### Results for crystals of three elements: minimum direct gap, effective electron mass and effective hole mass

This table lists the minimum direct gap, effective electron mass and effective hole mass of 13 crystals of three elements, calculated with r2SCAN in VASP 6.6.1. Before these calculations, all structures had been relaxed with PBEsol.

| crystal | minimum direct gap (eV) | electron mass (mₑ) | hole mass (mₑ) |
|---|---|---|---|
| Mg3Al2O6 (R3m) | 4.46 | 0.37 | 2.815 |
| LaAs3O9 (C222_1) | 3.61 | 0.66 | 2.551 |
| Al3InO6 (R3) | 4.52 | 0.39 | 2.078 |
| LaY3O6 (R3) | 5.11 | 0.61 | 1.808 |
| HfSn3S8 (R-3m) | 1.11 | 0.41 | 0.881 |
| CaZn5O6 (R3) | 1.67 | 0.24 | 0.759 |
| ZrHf2O6 (P-3m1) | 4.25 | 1.05 | 0.709 |
| NaNbS2 (P6_3/mmc) | 1.62 | 0.56 | 0.628 |
| InBN2 (P3m1) | 1.12 | 0.20 | 0.445 |
| Al5InP6 (P3m1) | 2.16 | 0.41 | 0.413 |
| MgHg2S3 (I-4m2) | 0.90 | 0.12 | 0.295 |
| AlInP2 (R3m) | 2.16 | 0.33 | 0.286 |
| In2TlP3 (P3m1) | 0.31 | 0.03 | 0.073 |

Among these, LaY3O6 has the largest minimum direct gap (5.11 eV) and In2TlP3 has the smallest minimum direct gap (0.31 eV). On the whole, a larger effective hole mass goes along with a larger minimum direct gap in this table. HfSn3S8 doesn't follow this tendency: its effective hole mass is larger than that of Al5InP6 (0.881 mₑ against 0.413 mₑ), yet its minimum direct gap is smaller (1.11 eV against 2.16 eV). The 6 crystals that contain oxygen have a mean minimum direct gap of 3.94 eV, the others one of 1.34 eV.